Below are the calculated defect formation energy, maximum shift of a host atom and density of states near the Fermi level of 12 point defects in crystals that contain silicon. All values were obtained with PBE in GPAW.

```
crystal	crystal structure	defect	defect formation energy (eV)	max. shift of a host atom (Å)	DOS within 0.4 eV of the Fermi level (states/eV per atom)
SiGe2Sn	P3m1	Ge-on-Sn antisite (next to 4 Ge), cell of 32 atoms	-0.2	0.13	0.106
ZrTiSi4	Amm2	Zr-on-Ti antisite, cell of 30 atoms	-0.2	0.07	0.275
Si3GeSn2	P3m1	Si-on-Ge antisite, cell of 24 atoms	0.1	0.05	0.089
Si4Ge3C	Amm2	C vacancy, cell of 31 atoms	0.4	0.29	0.245
W2MoSi5Ge	Cm	Ge-on-Si antisite (next to 3 Mo, 5 Si and 2 W), cell of 27 atoms	0.6	0.03	0.162
W3Si4Ge2	Fmm2	Ge-on-Si antisite (next to 5 Si and 5 W), cell of 27 atoms	0.6	0.03	0.191
NbSiC2	P6_3mc	C vacancy (next to 3 Nb and 1 Si), cell of 31 atoms	0.7	0.17	0.393
Ca2Si3C	R32	Ca vacancy (next to 4 C, 6 Ca and 10 Si), cell of 23 atoms	1.3	0.19	0.303
MoSiC2	P3m1	C interstitial, cell of 33 atoms	1.9	0.75	0.353
Si2GeC	P-4m2	Ge interstitial, cell of 33 atoms	2.3	1.14	0.186
Ta10Si3Ge3	Fmm2	Ta vacancy (next to 2 Ge, 3 Si and 6 Ta), cell of 31 atoms	2.6	0.39	0.370
TaSiC2	P3m1	Si vacancy (site 1 of 3), cell of 35 atoms	3.3	0.43	0.326
```

Crystals with a higher defect formation energy tend to have a larger maximum shift of a host atom. The tendency does not hold for the Ge-on-Si antisite in W2MoSi5Ge and the Ge-on-Sn antisite in SiGe2Sn. Although the Ge-on-Si antisite in W2MoSi5Ge has the higher defect formation energy, 0.6 eV compared with −0.2 eV, its maximum shift of a host atom of 0.03 Å is smaller than the 0.13 Å of the Ge-on-Sn antisite in SiGe2Sn. Crystals that contain carbon, 6 in number, average a maximum shift of a host atom of 0.49 Å. The rest average 0.12 Å. Only neutral defects are treated, and atoms removed or added are taken from or given to the pure elements.